Results for point defects in crystals that contain lithium: maximum atomic spin moment and gap between filled and empty levels

Listed below are 9 point defects in crystals that contain lithium together with their maximum atomic spin moment and gap between filled and empty levels. Each value is the result of a PBEsol calculation performed in VASP 6.6.1.

```
crystal    crystal structure                               defect  max. spin moment of an atom (μB)  gap between filled and empty levels (eV)
LiTaGeO5                C2/c  Ta-on-Ge antisite, cell of 32 atoms                             0.252                                     0.000
CaLiN                   Pnma  Ca-on-Li antisite, cell of 24 atoms                             0.041                                     0.000
NaLiNb2O6                 R3  Nb-on-Na antisite, cell of 40 atoms                             0.000                                     0.000
LiInSi2O6               C2/c           Al-doped, cell of 40 atoms                             0.304                                     0.000
NaLiMn2O4               Pmm2                             12.5% Ni                             3.589                                     0.042
LiVF3                    R3c                             12.5% Ti                             2.697                                     0.226
Li2HfMoO6                 R3  Li-on-Hf antisite, cell of 40 atoms                             0.553                                     0.280
Li3PO4                Pmn2_1           Br-doped, cell of 32 atoms                             0.260                                     0.599
Li2MnF5                 C2/c           Pt-doped, cell of 32 atoms                             3.619                                     0.931
```

Crystals with a larger gap between filled and empty levels tend to have a larger maximum atomic spin moment as well, although the relation is not strict. The tendency does not hold for Br-doped Li3PO4 and NaLiMn2O4 with 12.5% Ni: with 0.599 eV the gap between filled and empty levels of Br-doped Li3PO4 is larger than the 0.042 eV of NaLiMn2O4 with 12.5% Ni, while the maximum atomic spin moment of Br-doped Li3PO4, 0.260 μB, is smaller than that of NaLiMn2O4 with 12.5% Ni, 3.589 μB.